### The minimum direct gaps of crystals that contain oxygen

In this table you will find 11 crystals that contain oxygen. I computed their minimum direct gaps with r2SCAN, running GPAW 26.7.0. The crystal structures had been relaxed beforehand with a different method, PBE. The mean atomic mass in the table is not a result of the calculations. It follows directly from the formula.

```
crystal           structure  minimum direct gap (eV)  mean atomic mass (u)
ScNbSi2O8             I-4m2                    3.418                  26.8
YScO3                  P3m1                    4.388                  36.4
Cd2SiGeO6                R3                    2.471                  42.2
Ba2LaNbO6             Fm-3m                    3.547                  60.2
LiTa2AuO6                R3                    2.064                  66.2
KLiTa2O6                 R3                    3.144                  50.4
YScO3                  R-3c                    4.405                  36.4
BaLaGaO4               I4mm                    3.647                  58.6
NaLaHf2O6            P4/mmm                    4.298                  61.5
HfIn2GeO7                Cm                    2.962                  53.9
BaZrO3     cubic perovskite                    3.925                  55.3
```

A plot of mean atomic mass against minimum direct gap for these crystals would show no clear trend. The mean minimum direct gap is 4.070 eV for the 3 crystals that contain scandium and 3.257 eV for all others.